## Calculated bulk modulus and lattice parameter a of crystals of space group P6_3mc

The bulk modulus and lattice parameter a of 11 crystals of space group P6_3mc are shown below. They were computed with MACE at the MACE-MPA-0+D3(BJ) level.

| crystal | bulk modulus (GPa) | a (Å) |
|---|---|---|
| TiSiC2 | 178.7 | 3.14 |
| WSeS | 59.7 | 3.21 |
| HfSiC2 | 168.1 | 3.31 |
| MoTeSe | 49.2 | 3.40 |
| YGaCO | 145.2 | 3.41 |
| NbTlC2 | 73.5 | 3.50 |
| YInCO | 115.5 | 3.60 |
| GaSe | 37.2 | 3.76 |
| GaTe | 31.0 | 4.07 |
| HgZnTe2 | 45.4 | 4.48 |
| NaLi2Sb | 31.8 | 4.72 |

Of the crystals in the table, TiSiC2 has the highest bulk modulus, at 178.7 GPa. GaTe has the lowest, at 31.0 GPa. Most crystals with a larger lattice parameter a show a lower bulk modulus. The tendency does not hold for YGaCO and WSeS. The lattice parameter a of YGaCO is larger: 3.41 Å against 3.21 Å. But its bulk modulus is higher: 145.2 GPa against 59.7 GPa. MoTeSe and YGaCO show how the bulk modulus can differ at a similar lattice parameter a. The lattice parameter a is 3.40 Å and 3.41 Å. The bulk modulus is 49.2 GPa and 145.2 GPa.